Here we have calculated the density, lattice parameter a and minimum direct gap for 7 crystals with the half-Heusler structure that contain antimony, using WC as the method and Quantum ESPRESSO 7.5 as the program, and collected the results in a table. We should keep in mind that the mean atomic mass is fixed by the formula and is therefore not a calculated result.

| crystal | density (g/cm³) | a (Å) | mean atomic mass (u) | minimum direct gap (eV) |
|---|---|---|---|---|
| LuNiSb | 10.00 | 6.18 | 118 | 1.2 |
| ScPtSb | 9.52 | 6.32 | 121 | 0.8 |
| NbFeSb | 8.75 | 5.90 | 90 | 1.2 |
| VFeSb | 8.06 | 5.73 | 76 | 1.0 |
| TiCoSb | 7.71 | 5.82 | 76 | 1.8 |
| ScPdSb | 7.26 | 6.30 | 91 | 1.2 |
| YNiSb | 7.23 | 6.28 | 90 | 1.2 |

There is a clear trend between the mean atomic mass and the lattice parameter a. On the whole, the crystals with a higher mean atomic mass also show a larger lattice parameter a. We should not expect the rule to hold for every pair. For LuNiSb and ScPdSb, the mean atomic mass values are 118 u and 91 u, so LuNiSb has the higher one, but the lattice parameter a values are 6.18 Å and 6.30 Å, and the lattice parameter a of LuNiSb is smaller. If we sort the table by lattice parameter a, ScPtSb comes out on top with 6.32 Å, and VFeSb sits at the bottom with 5.73 Å.